Ionisation energy, band gap and electron affinity of single layers that contain bromine

The table below lists the ionisation energy, band gap and electron affinity of 8 single layers that contain bromine. All values were calculated with HSE06@PBE in GPAW. The atomic positions and cell shapes came from an earlier relaxation with PBEsol.

| crystal | ionisation energy (eV) | band gap (eV) | electron affinity (eV) |
|---|---|---|---|
| Mg2SnBr6 | 6.7 | 3.706 | 3.0 |
| ZnSiBr6 | 7.6 | 3.618 | 4.0 |
| BiSbBr6 | 7.2 | 3.315 | 3.9 |
| In4BrCl3 | 5.5 | 3.142 | 2.3 |
| InBr | 5.3 | 2.942 | 2.4 |
| HgPbBr4 | 7.3 | 2.901 | 4.4 |
| ZnSnI2Br4 | 7.3 | 2.518 | 4.8 |
| HgGeBr6 | 7.6 | 2.484 | 5.1 |

When the crystals were compared, those with a higher ionisation energy mostly also had a larger electron affinity. The trend was broken by ZnSiBr6 and ZnSnI2Br4: although the ionisation energy of ZnSiBr6 (7.6 eV) was higher than that of ZnSnI2Br4 (7.3 eV), its electron affinity (4.0 eV) was smaller than that of ZnSnI2Br4 (4.8 eV). HgGeBr6 had the largest electron affinity of all the crystals, 5.1 eV, whereas the electron affinity of In4BrCl3 was the smallest, 2.3 eV.